The table gives the Debye temperature, density and Young's modulus of 9 crystals of three elements, all of which I computed at the PET-MAD-S 1.6 level using UPET 0.3.1.

```
crystal,structure,elastic Debye temperature (K),density (g/cm³),Young's modulus (GPa)
Na9SbP2,Immm,299.9,2.414,39.2
Mg3SbAs,P2/m,260.9,3.783,50.6
LuIn2Si,P4/mmm,228.9,8.430,79.9
KTiS2,P-3m1,419.0,3.053,92.0
Si4GePb,Imm2,337.8,4.589,99.7
Mg4Bi2O9,P-3c1,514.2,6.357,197.6
TaVN,P3m1,407.4,11.473,237.2
Lu4PN3,Pm-3m,458.7,10.504,293.2
HfNbC2,P-6m2,510.0,10.314,322.4
```

- Crystals with a higher Debye temperature tend to have a higher Young's modulus as well.
- An exception: Na9SbP2 has a higher Debye temperature than LuIn2Si (299.9 K against 228.9 K), yet its Young's modulus of 39.2 GPa is lower than the 79.9 GPa of LuIn2Si.
- In terms of Debye temperature, Mg4Bi2O9 (514.2 K) and LuIn2Si (228.9 K) mark the two ends of the set.